### Formation energy and effective hole mass of crystals that contain scandium

For 12 crystals that contain scandium I calculated the formation energy and effective hole mass with PBE, using SIESTA 5.4.2. The results are in the table below. The mean atomic mass needs no calculation and follows directly from each formula.

```
crystal	formation energy (eV/atom)	mean atomic mass (u)	hole mass (mₑ)
Sc4AlGaN6 (Pmmn)	-1.62	30.0	0.41
YSc2Al2InN6 (C2)	-1.35	36.0	0.42
Sc2GaN3 (Immm)	-1.44	33.6	0.43
Sc3Ga2InN6 (C2)	-1.03	39.4	0.45
ScAl2Ga2N5 (P1)	-0.98	30.8	0.57
Li2ScSbS4 (C2/m)	-1.30	38.6	0.58
YSc2GaN4 (R-3m)	-1.57	38.1	0.64
Sc2PbS4 (Pnma)	-1.64	60.8	0.72
LuYSc2O6 (Pm)	-3.68	45.0	0.93
Ba2ScTaO6 (Amm2)	-3.28	59.7	1.68
ScAl2GaSiO8 (Cm)	-2.68	25.0	2.55
ScAlSi2O7 (C2)	-2.96	21.8	2.65
```

- The largest effective hole mass in the table belongs to ScAlSi2O7 (2.65 mₑ), the smallest to Sc4AlGaN6 (0.41 mₑ).
- I see a general tendency for a larger effective hole mass to go with a lower formation energy.
- One case against the trend: for ScAl2Ga2N5 the effective hole mass is 0.57 mₑ and the formation energy is -0.98 eV/atom, for Sc4AlGaN6 the effective hole mass is 0.41 mₑ and the formation energy is -1.62 eV/atom. The larger effective hole mass here comes with the higher formation energy.
- Sc3Ga2InN6 and YSc2Al2InN6 likewise do not fit. Of the two, Sc3Ga2InN6 has the larger effective hole mass, 0.45 mₑ as opposed to 0.42 mₑ, yet I get a formation energy of -1.03 eV/atom for Sc3Ga2InN6, which is higher than the -1.35 eV/atom of YSc2Al2InN6.
- The 4 crystals that contain oxygen have a mean effective hole mass of 1.95 mₑ. The others average 0.53 mₑ.